# Table of minimum direct gap, surface energy, electron affinity and ionisation energy for films with (11-20) faces that contain fluorine

For 6 films with (11-20) faces that contain fluorine, the minimum direct gap, surface energy, electron affinity and ionisation energy were calculated with PBE using VASP, and the results are collected below.

```json
[
  {"crystal": "NaBiF4(11-20)", "crystal structure": "R-3m", "film": "6.2 Å", "minimum direct gap (eV)": 3.833, "surface energy (J/m²)": 0.31, "electron affinity (eV)": 2.7, "ionisation energy (eV)": 6.467},
  {"crystal": "CaClF(11-20)", "crystal structure": "P6_3/mmc", "film": "5.9 Å", "minimum direct gap (eV)": 4.819, "surface energy (J/m²)": 0.51, "electron affinity (eV)": 1.9, "ionisation energy (eV)": 6.701},
  {"crystal": "KCaCO3F(11-20)", "crystal structure": "P-6m2", "film": "5.2 Å", "minimum direct gap (eV)": 3.839, "surface energy (J/m²)": 0.40, "electron affinity (eV)": 1.7, "ionisation energy (eV)": 5.586},
  {"crystal": "Cs2IF(11-20)", "crystal structure": "R-3m", "film": "4.8 Å", "minimum direct gap (eV)": 3.582, "surface energy (J/m²)": 0.04, "electron affinity (eV)": 1.5, "ionisation energy (eV)": 5.117},
  {"crystal": "CsNaF2(11-20)", "crystal structure": "R-3m", "film": "3.8 Å", "minimum direct gap (eV)": 4.662, "surface energy (J/m²)": 0.09, "electron affinity (eV)": 1.0, "ionisation energy (eV)": 5.665},
  {"crystal": "CsRbF2(11-20)", "crystal structure": "R-3m", "film": "4.2 Å", "minimum direct gap (eV)": 4.431, "surface energy (J/m²)": 0.21, "electron affinity (eV)": 1.0, "ionisation energy (eV)": 5.391}
]
```

Of all entries, CaClF(11-20) has the highest surface energy, at 0.51 J/m², and Cs2IF(11-20) the lowest surface energy, at 0.04 J/m². A higher surface energy mostly goes with a higher ionisation energy, though not in every case.

Exceptions exist. One is KCaCO3F(11-20), whose surface energy of 0.40 J/m² is higher than the 0.31 J/m² of NaBiF4(11-20), while its ionisation energy of 5.586 eV is lower than the 6.467 eV of NaBiF4(11-20). The mean surface energy is 0.11 J/m² among the 3 crystals that contain caesium and 0.41 J/m² among the rest.